Computed distance to the site's neighbours and change in volume per atom of nitrogen-doped crystals

For 7 nitrogen-doped crystals, the table gives the distance to the site's neighbours and change in volume per atom that UPET 0.3.1 yields at the PET-OMat-S level.

\begin{tabular}{lrrrr}
\hline
crystal & crystal structure & defect & mean distance to neighbours (Å) & change in volume (\%) \\
\hline
Zn2Ni3O8 & P6\_3mc & N-doped, cell of 26 atoms & 1.88 & 0.00 \\
WO3 & ReO3 type & N-doped, cell of 32 atoms & 1.91 & 0.41 \\
Si4GeC5 & Cm & N-doped, cell of 30 atoms & 1.92 & -0.91 \\
MgZn4O5 & Cm & N-doped, cell of 30 atoms & 1.96 & -0.01 \\
TiTaC2 & R-3m & N-doped, cell of 28 atoms & 2.22 & -0.23 \\
In4SbP3 & P-43m & N-doped, cell of 32 atoms & 2.27 & -2.91 \\
ZrHfC2 & R-3m & N-doped, cell of 28 atoms & 2.34 & -0.44 \\
\hline
\end{tabular}

- A larger change in volume per atom tends to go with a smaller distance to the site's neighbours in this set.
- One exception involves N-doped TiTaC2 and N-doped Si4GeC5. The change in volume per atom of N-doped TiTaC2 is larger (−0.23 % against −0.91 %), but its distance to the site's neighbours is larger (2.22 Å against 1.92 Å).
- The 3 crystals that contain oxygen have a mean distance to the site's neighbours of 1.92 Å, the others one of 2.19 Å.